Below are the surface energy, band gap, electron affinity and ionisation energy of 14 films with (11-20) faces. They come from PBEsol calculations in VASP.

```
crystal,crystal structure,film,surface energy (J/m²),band gap (eV),electron affinity (eV),ionisation energy (eV)
Li4NCl(11-20),R-3m,3.6 Å,0.4,0.891,1.90,2.79
Y2O3(11-20),P-3m1,7.3 Å,1.5,2.825,1.57,4.39
Al3In2Sb5(11-20),R3m,8.9 Å,0.5,0.708,4.08,4.79
Al2CS(11-20),R3m,3.4 Å,0.8,1.801,3.04,4.84
LiYS2(11-20),R-3m,7.7 Å,0.9,2.130,2.91,5.04
AlInSbAs(11-20),P3m1,6.5 Å,0.5,0.670,4.43,5.10
GaInN2(11-20),R3m,6.7 Å,1.4,0.861,4.56,5.43
AlGaInP3(11-20),P3m1,5.9 Å,0.8,0.508,4.95,5.46
LiInTe2(11-20),P3m1,9.0 Å,0.2,1.090,4.45,5.54
Zn5Te2Se2S(11-20),R3m,4.1 Å,0.3,2.491,3.15,5.64
Zn5TeSe2S2(11-20),R3m,4.0 Å,0.3,2.653,3.11,5.77
Be3CdSeS3(11-20),R3m,5.4 Å,0.4,1.711,4.14,5.85
ScZnAlO4(11-20),R3m,6.4 Å,1.2,3.151,2.98,6.13
MgZnCd2S4(11-20),P3m1,8.0 Å,0.4,2.233,3.92,6.15
```

The band gap ranges from 0.508 eV for AlGaInP3(11-20) to 3.151 eV for ScZnAlO4(11-20). The electron affinity largely runs against the band gap. Crystals with a larger band gap mostly show a smaller electron affinity.

Zn5Te2Se2S(11-20) and Li4NCl(11-20) go against this trend. The band gap of Zn5Te2Se2S(11-20) is larger (2.491 eV against 0.891 eV). Yet its electron affinity is larger: 3.15 eV against 1.90 eV. On average, the band gap is 0.767 eV for the 5 crystals that contain indium. For the rest, it is 2.210 eV.